**Maximum gap near the Fermi level, change in volume per atom and distance to the site's neighbours of sulfur-doped crystals that contain chlorine**

Each of the 11 sulfur-doped crystals that contain chlorine in the table was calculated with PBEsol in VASP 6.6.1, and the table gives the resulting maximum gap near the Fermi level, change in volume per atom and distance to the site's neighbours.

| crystal | crystal structure | defect | max. gap near the Fermi level (eV) | change in volume (%) | mean distance to neighbours (Å) |
|---|---|---|---|---|---|
| Na6BrClO2 | Fm-3m | S-doped, cell of 40 atoms | 2.12 | -0.2 | 3.0907 |
| AlH6ClO4 | C2/c | S-doped, cell of 48 atoms | 3.89 | -0.2 | 2.2089 |
| KCl | CsCl type | S-doped, cell of 32 atoms | 3.99 | 0.4 | 3.2608 |
| CrH12IN4Cl2 | C2/m | S-doped, cell of 40 atoms | 1.05 | -1.2 | 2.2166 |
| Cu4ICl3 | R3m | S-doped, −1% biaxial strain in the (111) plane, cell of 32 atoms | 0.64 | -1.7 | 2.1525 |
| Cs2YAgCl6 | Fm-3m | S-doped, cell of 30 atoms | 3.27 | -0.3 | 2.5230 |
| Ca3PCl3 | Pm-3m | S-doped, cell of 28 atoms | 1.84 | -1.3 | 2.8379 |
| CsRbCl2 | P4/mmm | S-doped, cell of 32 atoms | 3.58 | 0.3 | 3.4733 |
| Mg4AsCl5 | P-62m | S-doped, cell of 30 atoms | 2.28 | 0.7 | 2.3920 |
| CsLaAsCl | R3m | S-doped, cell of 28 atoms | 1.49 | -0.6 | 2.9092 |
| Rb2AgMoCl6 | Fm-3m | S-doped, cell of 30 atoms | 0.67 | -0.6 | 2.3309 |

The maximum gap near the Fermi level ranges from 0.64 eV for S-doped Cu4ICl3 to 3.99 eV for S-doped KCl. There is a general tendency for a larger maximum gap near the Fermi level to go with a larger change in volume per atom. A departure from this pattern is seen for S-doped AlH6ClO4 and S-doped Mg4AsCl5. Their maximum gaps near the Fermi level are 3.89 eV and 2.28 eV, so S-doped AlH6ClO4 has the larger maximum gap near the Fermi level, but the changes in volume per atom are -0.2 % and 0.7 %, so the change in volume per atom of S-doped AlH6ClO4 is smaller. The comparison of S-doped Ca3PCl3 with S-doped Rb2AgMoCl6 also runs against the tendency. The maximum gap near the Fermi level of S-doped Ca3PCl3 is larger (1.84 eV versus 0.67 eV), but its change in volume per atom is smaller (-1.3 % versus -0.6 %).